## Table of density and basal-plane product of resistivity and mean free path for crystals of four elements

For 8 crystals of four elements, the density and basal-plane product of resistivity and mean free path given here come from PBEsol calculations run in the unnamed code.

```
crystal,density (g/cm³),basal-plane product of resistivity and mean free path (×10⁻¹⁶ Ω m²)
Ta2NbCN2 (P-6m2),12.64,10.5
TiIrRuGe (P4mm),12.11,9.0
TiAlRhIr (P4mm),10.95,7.5
InCuAuPd (P3m1),10.81,10.9
ZrHfSiN3 (I4mm),8.89,14.8
Ti2Mo2SiGe (P4mm),6.98,9.4
TiNbCN (P4/mmm),6.77,7.2
Ga2InAsN2 (P3m1),6.10,41.2
```

Ga2InAsN2 has the largest basal-plane product of resistivity and mean free path in the table (41.2 ×10⁻¹⁶ Ω m²), and TiNbCN has the smallest basal-plane product of resistivity and mean free path (7.2 ×10⁻¹⁶ Ω m²). The table gives no sign of a systematic relation between density and basal-plane product of resistivity and mean free path. For the 4 crystals that contain titanium, the mean basal-plane product of resistivity and mean free path comes to 8.3 ×10⁻¹⁶ Ω m², while the other crystals give 19.4 ×10⁻¹⁶ Ω m².